**Crystals of space group Cmcm, calculated Poisson's ratio and formation energy**

12 crystals of space group Cmcm. Columns: Poisson's ratio and formation energy. Values calculated with PET-MAD-S 1.6, run in UPET 0.3.1. The mean atomic mass needs no calculation and is given from the formula.

```
crystal    Poisson's ratio  mean atomic mass (u)  formation energy (eV/atom)
NaMgF3               0.275                  20.9                      -3.514
NaGaF4               0.268                  28.1                      -2.982
CsNaCl2              0.283                  56.7                      -2.170
CsLi2Cl3             0.260                  42.2                      -2.146
NaBCl4               0.332                  29.3                      -1.435
CsLaZnTe3            0.292                 120.0                      -1.400
Ti3Ru                0.314                  61.2                      -0.417
YRe2GeC              0.340                 109.2                      -0.382
YAg                  0.353                  98.4                      -0.319
LiAgPdH2             0.350                  44.6                      -0.190
GaWB                 0.236                  88.1                      -0.165
GaSb                 0.246                  95.7                       0.066
```

Poisson's ratio versus mean atomic mass: no discernible pattern. 3 crystals contain gallium. Their mean Poisson's ratio is 0.250, against 0.311 for the rest. Of all entries, YAg has the highest Poisson's ratio and GaWB the lowest (0.353 and 0.236).